Minimum direct gaps across a set of crystals that contain lithium

For this report, 12 crystals that contain lithium were studied. Their minimum direct gaps, as calculated with mBJ in VASP 6.6.1, are shown in the table. A separate method, r2SCAN, was used to relax the crystal structures before these calculations were made. The mean atomic mass in the table is not a result of the calculations. It follows directly from the formula of each crystal.

| crystal | structure | minimum direct gap (eV) | mean atomic mass (u) |
|---|---|---|---|
| Li2SiO3 | Cmc2_1 | 8.02 | 15 |
| LiGeBO4 | I-4 | 7.33 | 22 |
| LiScO2 | I4_1/amd | 5.29 | 21 |
| LiN3 | R-3m | 5.11 | 12 |
| K2LiSbCl6 | Fm-3m | 3.95 | 42 |
| LiNbO3 | cubic perovskite | 3.39 | 30 |
| LiPbBO4 | I-4 | 3.13 | 41 |
| Sr2LiReO6 | Fm-3m | 2.81 | 46 |
| LiZnP | half-Heusler | 2.73 | 34 |
| LiAl3As2Se2 | P-4m2 | 2.66 | 49 |
| LiRePb2O6 | Fm-3m | 2.41 | 70 |
| NaLiSb2Se4 | Pmm2 | 0.51 | 74 |

In most cases, a crystal with a higher mean atomic mass has a smaller minimum direct gap. LiGeBO4 and LiN3 go against this tendency. LiGeBO4 has the higher mean atomic mass of the two (22 u against 12 u), but its minimum direct gap (7.33 eV) is larger than that of LiN3 (5.11 eV). Looking at the minimum direct gap, the two ends of the range are Li2SiO3 with 8.02 eV and NaLiSb2Se4 with 0.51 eV.